### Density, volume per atom and Young's modulus of crystals of space group I4/mmm from calculation

For 19 crystals of space group I4/mmm, the following table gives the density, volume per atom and Young's modulus. These values come from calculations with PBEsol, carried out in the unnamed code. The mean atomic mass given in the table is not a result of the calculations but follows directly from the chemical formula.

| crystal | density (g/cm³) | mean atomic mass (u) | volume per atom (Å³) | Young's modulus (GPa) |
|---|---|---|---|---|
| CsAuO | 7.34 | 115 | 26.07 | 26.3 |
| LaScP | 5.27 | 72 | 22.57 | 79.2 |
| SrVAs2 | 5.73 | 72 | 20.88 | 101.0 |
| MoSn2 | 9.66 | 111 | 19.11 | 235.6 |
| SrVP2 | 4.40 | 50 | 18.90 | 104.2 |
| TaMo2 | 12.89 | 124 | 16.01 | 304.1 |
| NbW8 | 18.19 | 174 | 15.86 | 380.5 |
| ZnAg3Pt4 | 15.82 | 146 | 15.34 | 139.8 |
| TiMo8 | 9.83 | 91 | 15.30 | 300.2 |
| TaAl2Ru | 9.27 | 84 | 15.05 | 145.2 |
| Ba4ZrHfPb2O12 | 7.88 | 71 | 15.02 | 209.2 |
| NbAl5Ir2 | 8.58 | 77 | 14.80 | 258.4 |
| PtRhRu2 | 15.09 | 125 | 13.76 | 482.7 |
| Sc2AlC2 | 3.49 | 28 | 13.42 | 234.0 |
| V7Fe | 6.89 | 52 | 12.42 | 153.0 |
| Sr2SiO4 | 5.35 | 38 | 11.86 | 210.7 |
| MnCo5Pd2 | 9.85 | 70 | 11.85 | 257.0 |
| Hf2TiVN4 | 10.26 | 64 | 10.36 | 417.5 |
| Li4CuF5 | 3.37 | 19 | 9.19 | 55.6 |

Of all the crystals in the table, PtRhRu2 has the highest Young's modulus, at 482.7 GPa, whereas CsAuO has the lowest Young's modulus, at 26.3 GPa. The table suggests that the density follows the Young's modulus in the same direction, so that a higher Young's modulus generally goes along with a higher density. NbAl5Ir2 and ZnAg3Pt4 run against this tendency. NbAl5Ir2 has the higher Young's modulus (258.4 GPa against 139.8 GPa), while its density of 8.58 g/cm³ is lower than the 15.82 g/cm³ of ZnAg3Pt4.